The following table holds calculated ionisation energy, minimum direct gap and electron affinity for 10 films with (11-20) faces. The calculations used r2SCAN+rVV10 and were run in VASP. The crystal structures had been relaxed beforehand with PBEsol.

| crystal | crystal structure | film | ionisation energy (eV) | minimum direct gap (eV) | electron affinity (eV) |
|---|---|---|---|---|---|
| BaHfS3(11-20) | P3m1 | 8.9 Å | 4.440 | 2.16 | 2.390 |
| KBiS2(11-20) | R-3m | 10.2 Å | 4.509 | 1.44 | 3.066 |
| Ge3Sn(11-20) | R3m | 8.3 Å, H-capped | 4.614 | 1.25 | 3.585 |
| YCuO2(11-20) | R-3m | 3.5 Å | 4.911 | 2.76 | 2.157 |
| SnC(11-20) | wurtzite | 7.1 Å, H-capped | 4.951 | 2.89 | 2.066 |
| GaInSb2(11-20) | P3m1 | 8.9 Å | 4.973 | 1.40 | 3.860 |
| HgTe(11-20) | wurtzite | 11.5 Å | 5.148 | 0.86 | 4.287 |
| In2SbP(11-20) | P3m1 | 6.6 Å | 5.226 | 1.25 | 4.367 |
| MgSnN2(11-20) | R3m | 3.4 Å | 5.586 | 1.61 | 4.105 |
| CdHgS2(11-20) | P3m1 | 8.3 Å | 6.146 | 1.69 | 4.455 |

On the whole, a larger electron affinity goes with a higher ionisation energy. Compare KBiS2(11-20) and SnC(11-20): the first has the larger electron affinity, 3.066 eV against 2.066 eV, but its ionisation energy is lower, 4.509 eV against 4.951 eV. Of the crystals in the table, CdHgS2(11-20) has the highest ionisation energy, 6.146 eV, and BaHfS3(11-20) the lowest ionisation energy, 4.440 eV.